Calculated values of minimum direct gaps follow for 9 crystals of space group I4/mmm. Method: G0W0@PBE. Program: VASP. The structures had been relaxed beforehand with PBEsol. Mean atomic mass is taken from the formula rather than calculated.

```
crystal,minimum direct gap (eV),mean atomic mass (u)
Cs2RbI3,6.1,122.00
Ba2PbO4,2.5,77.98
Rb2SnBr4Cl2,3.5,75.57
BaCu2S2,0.8,65.71
BaO2,3.9,56.44
YSc2InN4,1.6,43.71
SrO2,5.1,39.87
SrC2,4.3,37.21
CaO2,5.9,24.03
```

The minimum direct gap and the mean atomic mass appear unrelated across this table. Of the crystals listed, Cs2RbI3 has the largest minimum direct gap (6.1 eV). The smallest belongs to BaCu2S2 (0.8 eV). The 3 crystals that contain barium have a mean minimum direct gap of 2.4 eV. The others average 4.4 eV. Along CaO2 5.9 eV, SrO2 5.1 eV, BaO2 3.9 eV only one element changes, moving down its group. Each step lowers the minimum direct gap.